Band gaps for a set of crystals that contain nitrogen

Listed here are band gaps for 12 crystals that contain nitrogen. They were obtained from calculations with VASP at the PBE0 level. The calculations were performed on structures previously relaxed with PBEsol. The column of mean atomic mass is included for reference and is determined by composition alone.

```
crystal       structure  mean atomic mass (u)  band gap (eV)
BN             wurtzite                  12.4          7.292
Si3N4             I-43d                  20.0          6.281
Si3N4            P6_3/m                  20.0          6.541
Na6PN             P-6m2                  22.9          0.963
ScAlN2              R3m                  25.0          4.983
Mg2SiGeN4            Pc                  25.7          5.600
LiZnN      half-Heusler                  28.8          2.640
ScN            P6_3/mmc                  29.5          2.151
Al3InN4            P3m1                  31.5          3.305
YSc2AlN4             P1                  32.7          2.257
HfSi2N4            Imma                  41.5          2.551
InN           NiAs type                  64.4          1.102
```

In general, the band gap is smaller where the mean atomic mass is higher. The relation is a tendency, not a rule. The tendency does not hold for Al3InN4 compared with Na6PN. With a higher mean atomic mass (31.5 u, against 22.9 u for Na6PN), Al3InN4 has a larger band gap, 3.305 eV against 0.963 eV.

In this table the band gap is largest for BN and smallest for Na6PN, with values of 7.292 eV and 0.963 eV. The mean band gap is 5.243 eV over the 4 crystals that contain silicon and 3.087 eV over all other entries.